Using SIESTA 5.4.2, the lattice parameter a and lattice parameter b of 6 crystals of space group Pmmn were calculated with vdW-DF-C09. The results are set out in the table below.

| crystal | a (Å) | b (Å) |
|---|---|---|
| TiBrN | 3.3437 | 3.9230 |
| ZrTiC2 | 3.1827 | 4.5257 |
| CrClO | 3.1702 | 3.8300 |
| ZrHfN2 | 3.1517 | 5.4441 |
| HfTiN2 | 3.0401 | 5.2744 |
| HfVN2 | 2.9681 | 5.2990 |

No crystal in the table exceeds TiBrN in lattice parameter a, which reaches 3.3437 Å there, and none falls below HfVN2, at 2.9681 Å. There is a tendency for lattice parameter a and lattice parameter b to run in opposite directions: a larger lattice parameter a generally comes with a smaller lattice parameter b. Not every pair fits, however. For TiBrN and CrClO the lattice parameter a is 3.3437 Å and 3.1702 Å, and the lattice parameter b is 3.9230 Å and 3.8300 Å, so the larger lattice parameter a here goes with the larger lattice parameter b. Averaged over the 3 crystals that contain hafnium, the lattice parameter a is 3.0533 Å. Over the remaining crystals it is 3.2322 Å.